This memo collects calculated minimum optical phonon frequency, shear modulus and maximum zone-centre phonon frequency without LO shift for 9 crystals of space group R3m. The calculations were run with SevenNet-0 in SevenNet.

| crystal | min. optical phonon at Γ (cm⁻¹) | shear modulus (GPa) | max. phonon at Γ, no LO shift (cm⁻¹) |
|---|---|---|---|
| HfTaC | 122.41 | 58.5 | 573.26 |
| Hf4TiCN4 | 67.58 | 107.9 | 563.80 |
| Hf2Ti2MoN5 | 58.61 | 78.3 | 539.41 |
| MgInAsSe | 54.19 | 17.8 | 247.74 |
| Si4Ge2SnC3 | 49.79 | 42.7 | 796.08 |
| Mg2Zn3Se2S3 | 43.43 | 23.6 | 310.98 |
| Zn4CdO5 | 40.79 | 30.5 | 546.77 |
| Ga3InSb2P2 | 34.99 | 19.0 | 344.27 |
| Al7Sb2As2P3 | 27.58 | 25.5 | 417.26 |

- The maximum zone-centre phonon frequency without LO shift and the shear modulus mostly move in the same direction. A crystal with a higher maximum zone-centre phonon frequency without LO shift usually also has a higher shear modulus.
- One exception: Si4Ge2SnC3 has a higher maximum zone-centre phonon frequency without LO shift than Hf4TiCN4 (796.08 cm⁻¹ against 563.80 cm⁻¹), while the shear modulus of Si4Ge2SnC3 is lower (42.7 GPa against 107.9 GPa).
- Taking the 3 crystals that contain carbon as one group, their mean maximum zone-centre phonon frequency without LO shift is 644.38 cm⁻¹. The remaining crystals have a mean of 401.07 cm⁻¹.
- Although Hf2Ti2MoN5 and Zn4CdO5 share almost the same maximum zone-centre phonon frequency without LO shift (539.41 cm⁻¹ against 546.77 cm⁻¹), the shear modulus of Hf2Ti2MoN5 is 78.3 GPa and that of Zn4CdO5 is 30.5 GPa.